For 10 crystals of space group P3m1, the formation energies given below were calculated with PBE in GPAW. The mean atomic mass requires no calculation, since the formula alone fixes it.

| crystal | formation energy (eV/atom) | mean atomic mass (u) |
|---|---|---|
| AuSbSe2 | 0.01 | 119.17 |
| Cd5PbSe6 | -0.58 | 103.59 |
| InCuPd | -0.21 | 94.93 |
| TaGe3Sn4 | 0.42 | 109.21 |
| InAuPd3Sn | -0.43 | 124.96 |
| In2CO | -0.08 | 64.41 |
| Si8Ge3Sn2C3 | 0.50 | 44.75 |
| Zn5PbS6 | -0.71 | 60.54 |
| ZrSi5C6 | -0.12 | 25.31 |
| Al2InAs3 | -0.38 | 65.59 |

No crystal in the table exceeds Si8Ge3Sn2C3 in formation energy, at 0.50 eV/atom, and none falls below Zn5PbS6, at -0.71 eV/atom. Across the table, the mean atomic mass varies without evident dependence on the formation energy.